Computed mean nearest-neighbour distance and density of crystals of space group P-3m1

This table covers 9 crystals of space group P-3m1. The columns give mean nearest-neighbour distance and density, calculated with PBE using CP2K. The mean atomic mass comes directly from the formula, not from the calculations.

<table>
<tr><th>crystal</th><th>mean atomic mass (u)</th><th>mean nearest-neighbour distance (Å)</th><th>density (g/cm³)</th></tr>
<tr><td>Hf3CN2</td><td>96</td><td>2.2641</td><td>13.378</td></tr>
<tr><td>NiAgSb2</td><td>103</td><td>2.7042</td><td>7.934</td></tr>
<tr><td>BaSrPt2P2</td><td>113</td><td>2.7279</td><td>7.894</td></tr>
<tr><td>ZrNb2C3</td><td>52</td><td>2.2727</td><td>7.269</td></tr>
<tr><td>Ce2ZrO6</td><td>52</td><td>2.2675</td><td>6.716</td></tr>
<tr><td>Al3Ag2</td><td>59</td><td>2.6196</td><td>5.391</td></tr>
<tr><td>ScInBN3</td><td>35</td><td>1.7410</td><td>4.473</td></tr>
<tr><td>SiSn</td><td>73</td><td>2.5816</td><td>4.372</td></tr>
<tr><td>CsLi3O2</td><td>31</td><td>2.0746</td><td>2.233</td></tr>
</table>

Of all entries, Hf3CN2 has the highest density (13.378 g/cm³). CsLi3O2 has the lowest (2.233 g/cm³). On the whole, the density follows the mean atomic mass upward. The tendency does not hold for SiSn and ZrNb2C3. SiSn has a higher mean atomic mass (73 u vs. 52 u). Its density is nonetheless lower (4.372 g/cm³ vs. 7.269 g/cm³). Density equals mean atomic mass divided by volume per atom. For SiSn the volume per atom is 27.88 Å³. For ZrNb2C3 it is 11.92 Å³. This difference makes SiSn less dense than ZrNb2C3, even with its heavier atoms.

Volumes from PBE tend to be slightly larger than measured ones. So the densities come out slightly too low.